A table of mean nearest-neighbour distance, maximum zone-centre phonon frequency without LO shift and minimum optical phonon frequency for crystals with the half-Heusler structure

This table brings together 13 crystals with the half-Heusler structure and their mean nearest-neighbour distance, maximum zone-centre phonon frequency without LO shift and minimum optical phonon frequency. The numbers come from PBEsol calculations run in VASP. Unlike the other columns, the mean atomic mass needs no calculation: it comes straight from the formula.

```
crystal  mean nearest-neighbour distance (Å)  max. phonon at Γ, no LO shift (cm⁻¹)  min. optical phonon at Γ (cm⁻¹)  mean atomic mass (u)
BaIBr                                   3.44                                    95                               79                 114.7
BaMgGe                                  3.14                                   178                              149                  78.1
CaAuP                                   2.75                                   231                              112                  89.3
LiHgAs                                  2.72                                   234                              116                  94.2
ZrRuSb                                  2.72                                   187                              160                 104.7
CeSeO                                   2.70                                   229                               59                  78.4
HfAlAu                                  2.69                                   262                              163                 134.1
NbInPt                                  2.68                                   189                              181                 134.3
TaIrSn                                  2.67                                   198                              161                 164.0
NaAgO                                   2.42                                   244                              116                  49.0
CoRuSi                                  2.35                                   312                              244                  62.7
HfNF                                    2.21                                   550                              257                  70.5
TiNF                                    2.11                                   529                              174                  27.0
```

The mean nearest-neighbour distance ranges from 2.11 Å for TiNF up to 3.44 Å for BaIBr. On the whole, crystals with a larger mean nearest-neighbour distance have a lower maximum zone-centre phonon frequency without LO shift, though not every pair follows this.

Not every crystal fits, though. LiHgAs has a larger mean nearest-neighbour distance than NbInPt (2.72 Å against 2.68 Å), yet a higher maximum zone-centre phonon frequency without LO shift (234 cm⁻¹ against 189 cm⁻¹). CaAuP and TaIrSn also go against the trend: CaAuP has the larger mean nearest-neighbour distance (2.75 Å against 2.67 Å), yet its maximum zone-centre phonon frequency without LO shift of 231 cm⁻¹ is higher than the 198 cm⁻¹ of TaIrSn.